This table covers 16 crystals that contain gold. Its columns hold the density and formation energy, which we obtain from r2SCAN calculations in VASP 6.6.1.

| crystal | structure | density (g/cm³) | formation energy (eV/atom) |
|---|---|---|---|
| AuPt | CsCl type | 19.776 | 0.122 |
| CaAu3 | I4/mmm | 13.215 | -0.564 |
| AuPb2 | I4/mcm | 12.895 | -0.096 |
| In3Ag2Au3Pd4 | P-3m1 | 12.610 | -0.322 |
| In2Ag9Au | Cmmm | 10.714 | -0.051 |
| CuAu2Sn3 | P6_3/mmc | 10.486 | -0.108 |
| In6NiCu2Ag3Au3 | R3 | 10.201 | -0.081 |
| InAuSn | Amm2 | 9.749 | -0.190 |
| Cu5AuSn4Bi2 | Cm | 9.578 | 0.035 |
| In2AuSb | F-43m | 9.315 | 0.102 |
| ZnAuH2 | P4/mmm | 8.683 | 0.512 |
| AuSn2Sb2 | C222 | 8.520 | 0.113 |
| Au2GeTe3 | Imm2 | 7.722 | -0.037 |
| MgAuF3 | cubic perovskite | 7.643 | -2.398 |
| AlAuHg2S4 | I-42m | 6.696 | -0.457 |
| KGa2AuTe4 | I-4 | 5.554 | -0.431 |

We find the highest formation energy for ZnAuH2, at 0.512 eV/atom, and the lowest formation energy for MgAuF3, at -2.398 eV/atom. Here the formation energy gives no clear guide to the density.